This table covers 6 crystals of space group I4/mmm that contain oxygen. Their band gaps were calculated with vdW-DF-C09 using SIESTA. The geometries used here come from an earlier relaxation with PBEsol. The column of mean atomic masses is taken from the formulas and not from the calculations.

| crystal | mean atomic mass (u) | band gap (eV) |
|---|---|---|
| SrLi2Nb2O7 | 33 | 1.49 |
| Hf2TiO6 | 56 | 1.50 |
| K2Na2I2O | 56 | 1.45 |
| Ba2La2MnO6 | 64 | 0.00 |
| Ba2La2CuO6 | 65 | 0.00 |
| Ba2La2CdO6 | 69 | 0.00 |

A higher mean atomic mass goes, on the whole, with a smaller band gap. Against the trend, Hf2TiO6 combines a higher mean atomic mass than SrLi2Nb2O7 (56 u versus 33 u) with a larger band gap (1.50 eV versus 1.49 eV). Split by whether they contain lanthanum, the crystals give mean band gaps of 0.00 eV for the 3 that do and 1.48 eV for the others.